The table below lists 8 crystals that contain molybdenum with their formation energy and volume per atom. All values were calculated with r2SCAN in VASP.

```
crystal    structure  formation energy (eV/atom)  volume per atom (Å³)
NbVMo2O8        P2/m                      -2.369                10.850
Ti2MoCN2       P-3m1                      -1.236                 9.885
W3Mo5N8           Cm                      -0.457                10.165
Mo3P2         P4/mbm                      -0.259                14.072
Cr3Mo3Si2        R32                      -0.184                12.995
TiMo            Cmmm                      -0.071                15.857
Ni2Mo           Immm                      -0.044                12.051
W6Mo            C2/m                       0.001                15.938
```

On the whole, a larger volume per atom goes with a higher formation energy in this table. Expect some exceptions. The tendency does not hold for Mo3P2 and Ni2Mo. The volume per atom of Mo3P2 is 14.072 Å³ and that of Ni2Mo is 12.051 Å³, but the formation energy of Mo3P2 (-0.259 eV/atom) is lower than that of Ni2Mo (-0.044 eV/atom). The largest volume per atom in the table belongs to W6Mo (15.938 Å³). The smallest volume per atom belongs to Ti2MoCN2 (9.885 Å³).